Band gap, density and volume per atom across crystals of space group P-3m1

Below are 9 crystals of space group P-3m1. For each one, the table shows the band gap, density and volume per atom that come out of our r2SCAN+D3(BJ)-ATM calculations in the unnamed plane-wave code.

| crystal | band gap (eV) | density (g/cm³) | volume per atom (Å³) |
|---|---|---|---|
| Li3LaBi2 | 0.375 | 6.6 | 24.08 |
| K2PdC2 | 1.599 | 3.0 | 23.38 |
| CuPd3Sn4 | 0.000 | 9.1 | 19.48 |
| LaYO3 | 4.428 | 6.2 | 14.88 |
| Nb4CN3 | 0.000 | 8.0 | 10.98 |
| Nb3Mo3C2N4 | 0.000 | 8.4 | 10.63 |
| LiHgB2C2 | 0.000 | 6.7 | 10.41 |
| MgZnO2 | 2.667 | 5.4 | 9.43 |
| ZnH2O2 | 3.178 | 4.1 | 7.97 |

- Density and band gap tend to pull in opposite directions here: a higher density usually comes with a smaller band gap.
- Not every pair follows it. LaYO3 has a density of 6.2 g/cm³ and K2PdC2 one of 3.0 g/cm³, but the band gap of LaYO3 is 4.428 eV, which is larger than the 1.599 eV of K2PdC2.
- We get a mean band gap of 3.424 eV for the 3 crystals that contain oxygen and 0.329 eV for all the others.